## Calculated values: density, mean nearest-neighbour distance and minimum direct gap of crystals that contain tin

The following 6 crystals that contain tin are shown with density, mean nearest-neighbour distance and minimum direct gap. The calculations used MS2 and were run in GPAW. The mean atomic mass is fixed by the formula. It is not an output of the calculations.

```
crystal            density (g/cm³)  mean nearest-neighbour distance (Å)  minimum direct gap (eV)  mean atomic mass (u)
KSnSb (P6_3mc)                 4.3                                 3.11                     0.68                  93.2
SiSn (P6_3mc)                  4.5                                 2.60                     0.82                  73.4
SnF2 (fluorite)                5.4                                 2.51                     3.32                  52.2
Si2GeSn (P-4m2)                4.3                                 2.47                     0.71                  61.9
Si3Sn (P-4m2)                  3.6                                 2.43                     0.88                  50.7
SnC (zinc blende)              6.8                                 2.18                     0.79                  65.4
```

The minimum direct gap is largest for SnF2 (3.32 eV) and smallest for KSnSb (0.68 eV). A higher mean atomic mass goes with a smaller minimum direct gap in most cases here. An exception is SiSn. It has a higher mean atomic mass than Si2GeSn (73.4 u and 61.9 u), yet a larger minimum direct gap (0.82 eV and 0.71 eV).